**Table of densities of states near the Fermi level for crystals that contain silver**

PBE calculations in SIESTA 5.4.2 give the densities of states near the Fermi level shown below for 10 crystals that contain silver. Relaxation of the structures was done earlier with r2SCAN. Unlike the other columns, the mean atomic mass follows from the formula alone.

| crystal | structure | DOS within 0.2 eV of the Fermi level (states/eV per atom) | mean atomic mass (u) |
|---|---|---|---|
| Ti2CuAg | P3m1 | 0.845 | 67 |
| CuAgSn2 | P3m1 | 0.437 | 102 |
| AgAuPd2Sn | P3m1 | 0.402 | 127 |
| In5AgTe3 | P-62m | 0.359 | 118 |
| In2CuAg | P3m1 | 0.348 | 100 |
| Al3Ag2 | P-3m1 | 0.330 | 59 |
| CuAgSn | I4/mmm | 0.313 | 97 |
| NaAg4Sb2 | R-3m | 0.280 | 100 |
| CuAg5Sn2 | Pm | 0.273 | 105 |
| MgCd4Ag5 | P4/mmm | 0.250 | 101 |

The density of states near the Fermi level spans from 0.250 states/eV per atom for MgCd4Ag5 to 0.845 states/eV per atom for Ti2CuAg. Here the density of states near the Fermi level and the mean atomic mass are not clearly related.